We calculate the maximum atomic spin moment and substitution energy of 9 silicon-doped crystals with PBEsol in GPAW 26.7.0 and collect the values in the table below.

| crystal | crystal structure | defect | max. spin moment of an atom (μB) | substitution energy (eV) |
|---|---|---|---|---|
| ZnGeN2 | R3m | Si-doped, −0.8% biaxial strain in the (0001) plane, cell of 28 atoms | 0.175 | 4.24 |
| BN | – | Si-doped, sheet, cell of 32 atoms | 0.248 | 2.89 |
| InAlN2 | P3m1 | Si-doped, cell of 36 atoms | 0.174 | 4.63 |
| Li3SbS3 | R-3 | Si-doped, cell of 28 atoms | 0.245 | 0.46 |
| Y2PF3 | Cmmm | Si-doped, cell of 24 atoms | 0.203 | 2.52 |
| AlAuAsBr | Cc | Si-doped, cell of 32 atoms | 0.178 | 1.90 |
| AlFe3 | Fm-3m | Si-doped, cell of 32 atoms | 2.389 | −0.74 |
| RbKAs2F12 | P-1 | Si-doped, cell of 32 atoms | 0.126 | −2.14 |
| MgAl2O4 | R3m | Si-doped, cell of 28 atoms | 0.289 | 3.80 |

The maximum atomic spin moment and the substitution energy show no clear relation in this table. The maximum atomic spin moment peaks at 2.389 μB for Si-doped AlFe3 and bottoms out at 0.126 μB for Si-doped RbKAs2F12.